### The mean nearest-neighbour distance and degree of spin polarisation near the Fermi level of crystals of three elements

Using Quantum ESPRESSO 7.5 with PBE, the mean nearest-neighbour distance and degree of spin polarisation near the Fermi level were calculated for 20 crystals of three elements, and the results are gathered in the table. Unlike the other columns, the mean atomic mass comes from the formula alone rather than from the calculations.

| crystal | mean atomic mass (u) | mean nearest-neighbour distance (Å) | degree of spin polarisation (%) |
|---|---|---|---|
| MnAlGe (P4/nmm) | 52 | 2.5354 | 7 |
| MnCoAs2 (Pmn2_1) | 66 | 2.3447 | 59 |
| LaCoO3 (Imma) | 49 | 2.0420 | 70 |
| ZnFe3C (Pm-3m) | 49 | 2.0383 | 72 |
| CrFeO3 (R32) | 31 | 1.9541 | 18 |
| MnCrTe2 (Imm2) | 91 | 2.8216 | 32 |
| Mn2ZnAl (P4/mmm) | 51 | 2.6237 | 51 |
| Mn6SiGe (P4/mmm) | 54 | 2.5254 | 52 |
| Co4Cu3Ag (I4/mmm) | 67 | 2.5118 | 71 |
| LaCo2P2 (I4/mmm) | 64 | 2.3992 | 35 |
| MnAuSb (half-Heusler) | 125 | 2.7922 | 33 |
| CoNi3N (R3m) | 50 | 1.7396 | 19 |
| Fe2Ni5Pt3 (P4/mmm) | 99 | 2.5140 | 37 |
| YTiO3 (R-3c) | 37 | 2.0639 | 92 |
| Ti2FeMo (P2/m) | 62 | 2.5674 | 2 |
| MnMo3N4 (P2/m) | 50 | 2.1159 | 2 |
| VCrO3 (R3) | 30 | 1.9629 | 24 |
| Ni2PdPt (R3m) | 105 | 2.5398 | 68 |
| LiCo3C (Pm-3m) | 39 | 2.0120 | 82 |
| Zr2CrB2 (P4/mbm) | 51 | 2.2424 | 48 |

The degree of spin polarisation near the Fermi level does not follow the mean nearest-neighbour distance in any clear way across this set.